Shear modulus, Debye temperature, maximum zone-centre phonon frequency without LO shift and heat capacity at 300 K of crystals that contain silicon

The table lists the shear modulus, Debye temperature, maximum zone-centre phonon frequency without LO shift and heat capacity at 300 K of 11 crystals that contain silicon. All values were calculated with r2SCAN in VASP.

| crystal | structure | shear modulus (GPa) | elastic Debye temperature (K) | max. phonon at Γ, no LO shift (cm⁻¹) | isobaric heat capacity at 300 K (J/(K·mol of atoms)) |
|---|---|---|---|---|---|
| Si3GeO8 | Pmmm | 203.5 | 1062 | 946.62 | 14.6 |
| Si3GeO8 | Cmmm | 203.8 | 1063 | 933.32 | 14.5 |
| Si2GeSnO8 | Cmmm | 159.3 | 838 | 893.16 | 16.1 |
| Si7Ge | Amm2 | 68.0 | 600 | 509.34 | 20.2 |
| Si3Ge | Fmm2 | 50.3 | 485 | 508.97 | 20.7 |
| Si3Pb | Fmm2 | 34.7 | 305 | 468.61 | 21.7 |
| NbSi | Cmcm | 106.2 | 537 | 461.83 | 22.1 |
| WSi2 | P6_222 | 165.0 | 565 | 420.56 | 21.5 |
| HfPtSi | Pnma | 111.5 | 372 | 398.00 | 23.0 |
| PtIrSi | half-Heusler | 99.5 | 345 | 367.44 | 22.9 |
| FeSi | CsCl type | 130.3 | 669 | 340.01 | 21.1 |

The Debye temperature is highest for Si3GeO8 (Cmmm) (1063 K) and lowest for Si3Pb (305 K). Crystals with a higher heat capacity at 300 K mostly have a lower Debye temperature. Compare WSi2 and Si3Ge. WSi2 has a higher heat capacity at 300 K, 21.5 J/(K·mol of atoms) against 20.7 J/(K·mol of atoms). Yet its Debye temperature is higher, 565 K against 485 K.